## The maximum zone-centre phonon frequency without LO shift, density, band gap and volume per atom of crystals with the rock-salt structure

The table lists the maximum zone-centre phonon frequency without LO shift, density, band gap and volume per atom of 13 crystals with the rock-salt structure. All values were calculated with PBE+D3 in Quantum ESPRESSO.

```
crystal  max. phonon at Γ, no LO shift (cm⁻¹)  density (g/cm³)  band gap (eV)  volume per atom (Å³)
LiF                                       308             2.71           9.35                  7.96
InBi                                       90             8.71           0.00                 30.88
SrS                                       180             3.66           2.48                 27.15
NaH                                       546             1.49           3.85                 13.36
LiCl                                      183             2.14           6.48                 16.42
KH                                        456             1.48           3.44                 22.44
CaS                                       225             2.63           2.33                 22.76
InN                                       267             8.41           0.00                 12.72
LiI                                       135             4.25           4.36                 26.13
CaSe                                      178             3.83           2.02                 25.78
AgCl                                      104             5.64           0.91                 21.10
AgI                                        55             6.99           0.60                 27.89
NaCl                                      151             2.14           5.07                 22.65
```

Look at the maximum zone-centre phonon frequency without LO shift and the volume per atom side by side. Where the maximum zone-centre phonon frequency without LO shift is higher, the volume per atom is mostly smaller. Compare SrS with AgCl. The maximum zone-centre phonon frequency without LO shift of SrS is higher, 180 cm⁻¹ against 104 cm⁻¹. But the volume per atom of SrS is larger, 27.15 Å³ against 21.10 Å³.

Likewise, compare NaH with LiF. The maximum zone-centre phonon frequency without LO shift of NaH is 546 cm⁻¹, and that of LiF is 308 cm⁻¹. The higher maximum zone-centre phonon frequency without LO shift belongs to NaH. The volume per atom of NaH is nevertheless larger, with 13.36 Å³ against 7.96 Å³. The volume per atom is largest for InBi (30.88 Å³). It is smallest for LiF (7.96 Å³). Compare SrS with LiCl. The maximum zone-centre phonon frequency without LO shift is almost equal, 180 cm⁻¹ against 183 cm⁻¹. The volume per atom, however, is 27.15 Å³ against 16.42 Å³.

PBE+D3 tends to give band gaps below the measured values.